Calculations with PBEsol, run in SIESTA 5.4.2, provide the effective hole mass and band gap of the 17 crystals of space group I-42m below. The formula of each crystal fixes its mean atomic mass, so this column is not a calculated result.

| crystal | hole mass (mₑ) | mean atomic mass (u) | band gap (eV) |
|---|---|---|---|
| Ga3InP4 | 0.2 | 55.99 | 1.43 |
| InB3P4 | 0.3 | 33.89 | 0.53 |
| Al3InP4 | 0.3 | 39.96 | 1.55 |
| NaMg2AlSe4 | 0.5 | 51.81 | 2.43 |
| LiMg2AlSe4 | 0.6 | 49.80 | 2.78 |
| Na2CdSnSe4 | 0.6 | 74.12 | 1.33 |
| CdAg2SiS4 | 0.9 | 60.56 | 1.11 |
| LaScAl2O6 | 1.0 | 33.38 | 3.09 |
| ScAl2BiO6 | 1.0 | 40.39 | 2.58 |
| LaYAl2O6 | 1.1 | 37.78 | 3.61 |
| LuScAl2O6 | 1.1 | 36.99 | 3.02 |
| KScHf2O6 | 1.2 | 53.70 | 3.18 |
| Li3PS4 | 1.2 | 22.50 | 2.81 |
| HfTi3O8 | 1.3 | 37.51 | 2.46 |
| SrZr2PbO6 | 1.7 | 57.33 | 3.32 |
| Zr2HfSiO8 | 2.0 | 43.08 | 3.92 |
| Na2CaSiO4 | 3.4 | 22.27 | 3.80 |

At 3.92 eV, the band gap of Zr2HfSiO8 is the largest in the table. The smallest band gap belongs to InB3P4, with 0.53 eV. In most pairs of crystals, the one with the larger effective hole mass also has the larger band gap. One exception involves HfTi3O8 and LaScAl2O6. The effective hole mass of HfTi3O8 (1.3 mₑ) exceeds that of LaScAl2O6 (1.0 mₑ), while its band gap (2.46 eV) is smaller than that of LaScAl2O6 (3.09 eV). The mean band gap is 1.17 eV for the 3 crystals that contain indium and 2.82 eV for all other entries.